For 8 crystals that contain lead, the minimum direct gaps were calculated with mBJ, using VASP 6.6.1, and are collected in the table below. These calculations use structures that had already been relaxed with rev-vdW-DF2. Of the listed quantities, the mean atomic mass is the one that does not depend on the calculations, since the formula determines it.

\begin{tabular}{lrrr}
\hline
crystal & structure & mean atomic mass (u) & minimum direct gap (eV) \\
\hline
HfPbCO & P3m1 & 103.4 & 0.28 \\
Pb8Se5S3 & Pm & 134.3 & 0.94 \\
GePbO2 & Cm & 78.0 & 1.90 \\
CdPbO2 & C2/m & 87.9 & 2.29 \\
SnPbO2 & P4mm & 89.5 & 2.35 \\
TaPb2BiO6 & Pmm2 & 90.0 & 2.78 \\
ZnPbO2 & P4mm & 76.1 & 2.98 \\
Pb3SO6 & P2\_1/m & 75.0 & 3.68 \\
\hline
\end{tabular}

There is a general trend in the table. When the mean atomic mass is higher, the minimum direct gap is in most cases smaller. The trend does not hold for TaPb2BiO6 and GePbO2. Although TaPb2BiO6 has the higher mean atomic mass, 90.0 u compared with 78.0 u, its minimum direct gap of 2.78 eV is larger than that of GePbO2, 1.90 eV. With 3.68 eV, the minimum direct gap of Pb3SO6 is the largest in the table. The minimum direct gap of HfPbCO, 0.28 eV, is the smallest.